A table of Debye temperature and Young's modulus for crystals that contain gallium

We calculated the Debye temperature and Young's modulus of 8 crystals that contain gallium with rev-vdW-DF2, using VASP, and collect the results here.

```
crystal             elastic Debye temperature (K)  Young's modulus (GPa)
MgGa3 (Cu3Au type)                          189.3                   32.3
Ga2SeS (Cm)                                 225.1                   41.8
LiGa3 (Cu3Au type)                          240.8                   48.6
LuGa3 (Cu3Au type)                          266.1                   99.1
AlGaSbAs (Pmm2)                             297.3                   82.9
YGa3 (Cu3Au type)                           304.2                   98.6
AlGaSbP (Pmm2)                              335.0                   91.4
GaBAsN (Amm2)                               364.5                   87.2
```

On the whole, a higher Young's modulus goes with a higher Debye temperature, but not in every case. The trend does not hold for LuGa3 and GaBAsN. With 99.1 GPa against 87.2 GPa, LuGa3 has the higher Young's modulus, and still its Debye temperature, at 266.1 K, is lower than that of GaBAsN, at 364.5 K.